With SIESTA, the band gap and Debye temperature were computed at the optB88-vdW level for 9 crystals of space group R-3m, which are collected in the following table.

\begin{tabular}{lrr}
\hline
crystal & band gap (eV) & elastic Debye temperature (K) \\
\hline
Cd & 0.0 & 124 \\
SrPbF4 & 4.6 & 266 \\
BaSrF4 & 6.6 & 326 \\
Ge2SeS & 0.2 & 350 \\
Sr2NF & 1.5 & 369 \\
YGaN2 & 1.6 & 376 \\
ZnGeN2 & 0.5 & 635 \\
ZnSiN2 & 2.2 & 727 \\
Mg3ZnO4 & 3.3 & 754 \\
\hline
\end{tabular}

Among the listed crystals, the Debye temperature of Mg3ZnO4 is highest and that of Cd is lowest, with 754 K and 124 K respectively. When the crystals are ordered by band gap, the values of the Debye temperature show no clear trend. The 3 crystals that contain zinc have a mean Debye temperature of 705 K, the remaining ones a mean of 302 K.